Computed elastic constant C44, heat capacity at 300 K and volume per atom of crystals that contain oxygen

Calculated elastic constant C44, heat capacity at 300 K and volume per atom are given here for 15 crystals that contain oxygen. The method is r2SCAN, and the program is VASP 6.6.1.

| crystal | structure | C44 (GPa) | isobaric heat capacity at 300 K (J/(K·mol of atoms)) | volume per atom (Å³) |
|---|---|---|---|---|
| CoPtO2 | R-3m | 85 | 17.6 | 10.3 |
| CaHgO2 | R-3m | 2 | 20.9 | 17.5 |
| GeO2 | Pa-3 | 174 | 17.1 | 8.7 |
| TiO2 | I4_1/amd | 51 | 18.5 | 11.5 |
| Sc3AlO | Pm-3m | 73 | 22.5 | 16.8 |
| Ba2ZrTiO6 | Fm-3m | 106 | 20.9 | 13.8 |
| Ba2TiNbO6 | Fm-3m | 108 | 20.8 | 13.5 |
| Ba2TiSnO6 | Fm-3m | 114 | 20.6 | 13.4 |
| Ba2NbAlO6 | Fm-3m | 136 | 20.0 | 12.7 |
| Ba2HfTiO6 | Fm-3m | 113 | 20.7 | 13.6 |
| SiO2 | P3_221 | 59 | 14.8 | 12.7 |
| SrAuO2 | P4/mmm | 25 | 23.6 | 15.2 |
| BeO | P4_2/mnm | 139 | 13.1 | 7.1 |
| Sc3GaO | Pm-3m | 69 | 22.7 | 16.4 |
| CdO | P4_2/mnm | 15 | 21.2 | 17.2 |

Of the crystals in the table, SrAuO2 has the highest heat capacity at 300 K, at 23.6 J/(K·mol of atoms). The lowest heat capacity at 300 K belongs to BeO, at 13.1 J/(K·mol of atoms). Crystals with a higher heat capacity at 300 K mostly have a larger volume per atom as well. The rule has exceptions. The tendency fails for SrAuO2 and CaHgO2. The heat capacity at 300 K is 23.6 J/(K·mol of atoms) for SrAuO2 and 20.9 J/(K·mol of atoms) for CaHgO2. The volume per atom is 15.2 Å³ for SrAuO2 and 17.5 Å³ for CaHgO2, so that of SrAuO2 is smaller. Another departure from the tendency involves CoPtO2 and SiO2. Of the two, CoPtO2 has the higher heat capacity at 300 K (17.6 J/(K·mol of atoms) versus 14.8 J/(K·mol of atoms)). Its volume per atom is smaller, however, with 10.3 Å³ versus 12.7 Å³ for SiO2.